Calculations with rev-vdW-DF2 in CP2K 2026.2 provide the density and lattice parameter a of 12 crystals of space group Pa-3, which are set out in the table below. Unlike the other columns, the mean atomic mass is not calculated but simply follows from the formula of each crystal.

| crystal | mean atomic mass (u) | density (g/cm³) | a (Å) |
|---|---|---|---|
| GeN2 | 33.5 | 6.237 | 4.75 |
| N | 14.0 | 1.087 | 5.55 |
| RuS2 | 55.1 | 6.097 | 5.65 |
| PtP2 | 85.7 | 8.970 | 5.75 |
| PtAs2 | 115.0 | 10.252 | 6.07 |
| WSe2 | 113.9 | 9.357 | 6.24 |
| PdSe2 | 88.1 | 7.137 | 6.27 |
| HfSe2 | 112.1 | 7.799 | 6.59 |
| PtSb2 | 146.2 | 10.167 | 6.59 |
| PdTe2 | 120.5 | 7.877 | 6.73 |
| PtBi2 | 204.3 | 12.546 | 6.87 |
| Te2C | 89.1 | 4.049 | 7.60 |

Of all the crystals listed, Te2C shows the largest lattice parameter a (7.60 Å), while the smallest lattice parameter a belongs to GeN2 (4.75 Å). In most cases, a crystal whose lattice parameter a is larger than that of another also has the higher mean atomic mass of the two, though some pairs depart from this pattern. The comparison between Te2C and PtSb2 does not fit this picture. The lattice parameter a of Te2C is 7.60 Å, larger than the 6.59 Å of PtSb2, but the mean atomic mass of Te2C is lower, at 89.1 u compared with 146.2 u.